Here you'll find 10 crystals that contain sulfur. For each, the band gap, formation energy, volume per atom and density were calculated with PBEsol in VASP.

| crystal | structure | band gap (eV) | formation energy (eV/atom) | volume per atom (Å³) | density (g/cm³) |
|---|---|---|---|---|---|
| Zr2SO | P-6m2 | 0.00 | −2.06 | 14.58 | 6.6 |
| Y3CuTeSeS3 | P-6 | 1.60 | −1.19 | 34.44 | 3.4 |
| Na6SO5 | P3 | 1.36 | −1.07 | 13.93 | 2.5 |
| KHS | Pmc2_1 | 3.04 | −0.75 | 30.67 | 1.3 |
| Mg2Cd4Te3S3 | P3m1 | 0.30 | −0.67 | 28.64 | 4.7 |
| In2S3 | P6_1 | 1.66 | −0.56 | 25.67 | 4.2 |
| PtSnTe2S2 | Cm | 0.00 | −0.29 | 25.91 | 6.8 |
| PbS | zinc blende | 0.63 | −0.29 | 35.01 | 5.7 |
| Hg5Te3S2 | I4/mmm | 0.00 | −0.02 | 24.80 | 9.7 |
| CuAg2C3S3N3 | Cm | 2.04 | 0.22 | 19.76 | 3.2 |

Sorting by volume per atom doesn't bring the band gap into any clear order here.